Computed density and formation energy across crystals that contain aluminium

For 9 crystals that contain aluminium, the density and formation energy were calculated with r2SCAN+D3(BJ)-ATM using the unnamed code, and the results are given below. The mean atomic mass is not a calculated result but follows from the formula.

```
crystal        structure  density (g/cm³)  formation energy (eV/atom)  mean atomic mass (u)
Zr3AlN              Cmcm             6.03                      -1.125                 62.93
La6MgAl           P4/mmm             5.79                      -0.131                110.59
AlGaIn2Sb3As          Cm             5.31                      -0.260                 95.82
AlInSbAs            P3m1             4.92                      -0.320                 84.62
Sc3Al3Ga5BN12       P31m             4.57                      -1.144                 30.97
AlGaIn2AsP3           Cm             4.41                      -0.465                 61.77
MgAl2O4           spinel             3.60                      -3.288                 20.32
Al3GaP2N2           P3m1             3.31                      -0.662                 30.08
AlGaB10As2N10         P1             2.74                      -0.960                 20.61
```

Where the mean atomic mass is higher, the formation energy is usually higher too. Compare Zr3AlN and Al3GaP2N2: the mean atomic mass is 62.93 u for Zr3AlN and 30.08 u for Al3GaP2N2, yet the formation energy of Zr3AlN, -1.125 eV/atom, is lower than that of Al3GaP2N2, -0.662 eV/atom.